Calculated volume per atom and density of crystals of space group R3m

We calculate the volume per atom and density of 10 crystals of space group R3m. We use PET-OMat-S and run the calculations in UPET. The table below shows the results. Mean atomic mass is a property of the formula. It is not an output of the calculations.

| crystal | volume per atom (Å³) | density (g/cm³) | mean atomic mass (u) |
|---|---|---|---|
| K4MgAsP | 38.50 | 1.766 | 40.9 |
| MnZnTe2 | 30.86 | 5.051 | 93.9 |
| Al3GaSb3As | 28.44 | 4.312 | 73.9 |
| SnPbSeS | 27.50 | 6.596 | 109.2 |
| Al4GaAs5 | 23.60 | 3.886 | 55.2 |
| Al3Ga2AsP4 | 21.40 | 3.253 | 41.9 |
| NiGeTeS | 18.99 | 6.363 | 72.7 |
| ZrHfGeN | 15.81 | 9.359 | 89.1 |
| ZnAlInO4 | 11.61 | 5.541 | 38.7 |
| Ta2NbMoC4 | 11.08 | 11.220 | 74.8 |

At the top of the volume per atom scale stands K4MgAsP, with 38.50 Å³. At the bottom stands Ta2NbMoC4, with 11.08 Å³. Crystals with a larger volume per atom mostly have a lower density. An exception is MnZnTe2 against Al3Ga2AsP4: MnZnTe2 has the larger volume per atom of the two (30.86 Å³ against 21.40 Å³), yet its density of 5.051 g/cm³ is higher than that of Al3Ga2AsP4 (3.253 g/cm³). MnZnTe2 packs its atoms less tightly than Al3Ga2AsP4 does, but it is still denser. The reason is mass: 93.9 u per atom on average for MnZnTe2, 41.9 u for Al3Ga2AsP4. With density as mass over volume per atom, the heavier atoms win. We see the same break with SnPbSeS and ZnAlInO4. For SnPbSeS, the volume per atom is 27.50 Å³ and the density is 6.596 g/cm³. For ZnAlInO4, the volume per atom is 11.61 Å³ and the density is 5.541 g/cm³. So SnPbSeS has the larger volume per atom, yet its density is higher. Why is SnPbSeS denser than ZnAlInO4 when its atoms take more room? The mean atomic mass of SnPbSeS is 109.2 u, while that of ZnAlInO4 is 38.7 u. Since density is mass divided by volume per atom, this larger mass outweighs the larger volume. The mean volume per atom is 27.98 Å³ for the 4 crystals that contain arsenic and 19.31 Å³ for all others.